# Crystals of space group I4mm, Debye temperature and refractive index

The table holds 16 crystals of space group I4mm with their Debye temperature and refractive index, all calculated with PBEsol using VASP.

```
crystal     elastic Debye temperature (K)  long-wavelength refractive index
Ti2SnPbO6                           346.8                              2.63
K4Mg4SbP3                           305.6                              2.56
LaAlPbO4                            394.7                              2.45
BaLaAlO4                            463.9                              2.15
CaLaAlO4                            598.7                              2.08
Cs2TeBr5Cl                          121.8                              2.02
K4Li4Se3S                           289.0                              2.01
Sr4H4Br3Cl                          279.7                              2.00
K4Li4TeS3                           298.3                              2.00
K4Li4SeS3                           334.5                              1.96
Sr4H4BrCl3                          310.2                              1.95
Cs2TeICl5                           127.8                              1.93
Cs2SnBr5Cl                          120.9                              1.87
Cs3RbI2Br2                          127.6                              1.82
CsRb3I2Br2                          133.2                              1.80
Cs2SnBrCl5                          134.4                              1.75
```

On the whole the Debye temperature goes up with the refractive index, with some exceptions. One exception is Cs2TeBr5Cl: its refractive index is higher than that of Sr4H4BrCl3 (2.02 against 1.95), yet its Debye temperature is lower (121.8 K against 310.2 K). The refractive index hardly separates K4Li4SeS3 from Cs2TeICl5 (1.96 against 1.93), while the Debye temperature does: 334.5 K against 127.8 K.

A caveat: calculations of this kind don't show which of these crystals can be made, and a few exist only in theory.